Crystals that contain yttrium, calculated minimum direct gaps

The following minimum direct gaps values were obtained from GPAW calculations with PBEsol. The set comprised 13 crystals that contain yttrium. The geometries used were taken from prior relaxations with PBE. The mean atomic mass column was taken from the formula, not from the calculations.

```
crystal           structure  mean atomic mass (u)  minimum direct gap (eV)
Li6LaYAs4              P2/m                  47.4                     0.72
Y2GaN3                 P3m1                  48.3                     0.92
Y3Sc2InN6              P3m1                  46.3                     0.99
LuYIn2O6              I-42m                  59.0                     1.74
YGa2InO6                 Cm                  43.9                     1.86
YNbO4                P2_1/c                  41.0                     2.11
KYTi2O6                Amm2                  32.0                     2.79
LuYO3                  R-3c                  62.4                     2.96
YAlO3      cubic perovskite                  32.8                     3.36
LaYGa2O6                R32                  46.3                     3.43
YAlO3                  C2/m                  32.8                     4.09
NaYC2O6                  C2                  23.2                     4.62
YAlSi2O7                 C2                  25.8                     4.73
```

The largest minimum direct gap in the table belonged to YAlSi2O7, at 4.73 eV, and the smallest to Li6LaYAs4, at 0.72 eV. A higher mean atomic mass mostly went together with a smaller minimum direct gap. Against the tendency, LuYO3 shows a higher mean atomic mass than Y3Sc2InN6 (62.4 u vs. 46.3 u), while its minimum direct gap is larger (2.96 eV vs. 0.99 eV). The 10 crystals that contain oxygen had a mean minimum direct gap of 3.17 eV, the others one of 0.88 eV. No conclusion was drawn on whether all listed crystals could be made, since calculations of this kind did not address that, and some were hypothetical.